The table lists density of states near the Fermi level and formation energy for 10 crystals of space group R-3m, calculated with PBEsol in GPAW.

| crystal | DOS within 0.2 eV of the Fermi level (states/eV per atom) | formation energy (eV/atom) |
|---|---|---|
| Ti2SiC | 0.461 | −0.790 |
| ZnSnSe2 | 0.159 | −0.401 |
| NiPdSi4 | 0.339 | −0.337 |
| Zn2AsI | 0.250 | −0.174 |
| CdNiHg2Pb2 | 0.468 | 0.099 |
| ZnGeSe2 | 0.168 | −0.326 |
| ReW4 | 0.657 | 0.041 |
| ZnPbSe2 | 0.058 | −0.440 |
| Cu6AsP3 | 0.603 | 0.113 |
| TaVTe2 | 1.231 | 0.193 |

The density of states near the Fermi level and the formation energy tend to rise together: a higher density of states near the Fermi level mostly comes with a higher formation energy. Ti2SiC does not fit this trend. Its density of states near the Fermi level is higher than that of ZnGeSe2 (0.461 states/eV per atom against 0.168 states/eV per atom), yet its formation energy is lower (−0.790 eV/atom against −0.326 eV/atom).